**Films that contain lithium: ionisation energy and band gap**

The table lists ionisation energy and band gap for 6 films that contain lithium, calculated with vdW-DF-cx in SIESTA. All crystal structures come from a prior relaxation with PBEsol.

```
crystal,crystal structure,film,ionisation energy (eV),band gap (eV)
LiNbO3(11-20),R3c,10.3 Å,6.9,3.0
LiAgSe(100),P2_1,12.3 Å,5.0,1.4
LiLa2TaO6(010),P2_1/c,8.6 Å,5.4,3.5
Li2NbBiO6(11-20),R-3,5.2 Å,6.6,1.1
LiAlS2(11-20),R3m,11.3 Å,5.8,2.1
BaLi4P2(110),I4_1/amd,6.6 Å,2.9,1.2
```

In this table, ionisation energy does not follow band gap in any clear way. Of the crystals listed, 3 contain oxygen. Their mean ionisation energy is 6.3 eV, against 4.6 eV for the others.